## Maximum gap near the Fermi level and maximum shift of a host atom of nitrogen vacancies

Each row of the table is one of 14 nitrogen vacancies. The columns give the maximum gap near the Fermi level and maximum shift of a host atom from PBE calculations. VASP was used for all of them.

```
crystal	crystal structure	defect	max. gap near the Fermi level (eV)	max. shift of a host atom (Å)
Sc2GaN3	P-3m1	N vacancy (next to 3 Ga and 3 Sc), cell of 23 atoms	0.2	0.06
Sc4AlN5	R-3m	N vacancy (site 2 of 3), cell of 39 atoms	0.2	0.06
ScAlN2	R-3m	N vacancy, cell of 27 atoms	0.3	0.09
GaIn5N6	P3m1	N vacancy (site 3 of 6), cell of 35 atoms	0.3	0.09
YSc5N6	P2/m	N vacancy (site 1 of 4), cell of 23 atoms	0.4	0.09
AlIn5N6	P3m1	N vacancy (site 5 of 6), cell of 35 atoms	0.4	0.09
YSc2InN4	I-4m2	N vacancy (next to 1 In, 3 Sc and 2 Y), cell of 31 atoms	0.4	0.18
Ge3N4	P31c	N vacancy (site 1 of 4), cell of 27 atoms	0.6	0.20
SiGe5N8	I-4	N vacancy (next to 3 Ge), cell of 27 atoms	0.6	0.19
ZnSiN2	R3m	N vacancy (next to 3 Si and 1 Zn), cell of 27 atoms	0.6	0.24
Ge3Sn3N8	R3	N vacancy (next to 3 Ge), cell of 27 atoms	0.6	0.22
Si2GeN4	I-42d	N vacancy, cell of 27 atoms	1.0	0.11
Si3Ge3N8	Pm	N vacancy (site 6 of 8), cell of 27 atoms	1.2	0.85
Al3InN4	Pm	N vacancy (site 3 of 4), cell of 31 atoms	2.3	0.39
```

- Among the crystals that contain silicon, 4 in all, the mean maximum shift of a host atom is 0.35 Å. Among the remaining ones it is 0.15 Å.
- Crystals with a larger maximum shift of a host atom mostly have a larger maximum gap near the Fermi level as well. This is a tendency, not a strict rule.
- The N vacancy in Ge3N4 and the N vacancy in Si2GeN4 do not fit the tendency. The N vacancy in Ge3N4 has a larger maximum shift of a host atom (0.20 Å, against 0.11 Å for the N vacancy in Si2GeN4). Its maximum gap near the Fermi level is smaller all the same (0.6 eV, against 1.0 eV).